Comparison of films with (110) faces that contain platinum by calculated surface energy and density of states near the Fermi level

Calculations with PBEsol in the unnamed plane-wave code were carried out for 8 films with (110) faces that contain platinum. The resulting surface energy and density of states near the Fermi level are summarized in the table.

```
crystal        crystal structure    film  surface energy (J/m²)  DOS within 0.2 eV of the Fermi level (states/eV per atom)
Pt(110)                      fcc   4.2 Å                   2.42                                                        2.5
VNiPt(110)                  Pmmm   8.5 Å                   2.42                                                        1.1
Pt5Rh(110)                P4/mmm   5.8 Å                   2.34                                                        1.8
MnFeNiPt(110)               P4mm  11.4 Å                   2.31                                                        0.8
MgNbPt2(110)              P4/mmm  10.1 Å                   2.17                                                        0.6
Zn2NiPt(110)                Pmmm   8.6 Å                   1.60                                                        0.4
GaPt(110)                  P2_13   3.5 Å                   1.37                                                        0.5
YPt2Ge2(110)              P4/nmm   4.2 Å                   1.19                                                        0.4
```

A broad positive relation between density of states near the Fermi level and surface energy is seen: the crystals with a higher density of states near the Fermi level mostly show a higher surface energy. Counter to the trend, Pt5Rh(110) shows a surface energy of 2.34 J/m², which is lower than the 2.42 J/m² found for VNiPt(110), even though Pt5Rh(110) has the higher density of states near the Fermi level (1.8 states/eV per atom against 1.1 states/eV per atom).